### Values of minimum optical phonon frequency and band gap for a set of crystals of space group I-4m2

All values in the table come from PBE calculations in CP2K 2026.2, and they cover the minimum optical phonon frequency and band gap of 8 crystals of space group I-4m2.

| crystal | min. optical phonon at Γ (cm⁻¹) | band gap (eV) |
|---|---|---|
| GaIn2P3 | -68.2 | 0.55 |
| Hg3Te2S | 12.3 | 0.00 |
| Al2InBi3 | 30.6 | 0.00 |
| In5As2P3 | 43.9 | 0.00 |
| SiSn | 46.9 | 0.00 |
| AlIn2P3 | 64.7 | 1.11 |
| Zn3SeS2 | 72.3 | 1.59 |
| Si4SnC5 | 145.7 | 1.32 |

Si4SnC5 has the highest minimum optical phonon frequency in the table, at 145.7 cm⁻¹, and GaIn2P3 the lowest, at -68.2 cm⁻¹. On the whole, the band gap rises with the minimum optical phonon frequency in this table. In5As2P3 doesn't follow this. Its minimum optical phonon frequency is higher than that of GaIn2P3 (43.9 cm⁻¹ against -68.2 cm⁻¹), yet its band gap, 0.00 eV, is smaller than the 0.55 eV of GaIn2P3. On average, the minimum optical phonon frequency is 17.8 cm⁻¹ for the 4 crystals that contain indium and 69.3 cm⁻¹ for the others. If a phonon frequency in the table is negative, read it as imaginary. That means the structure isn't stable in the form shown.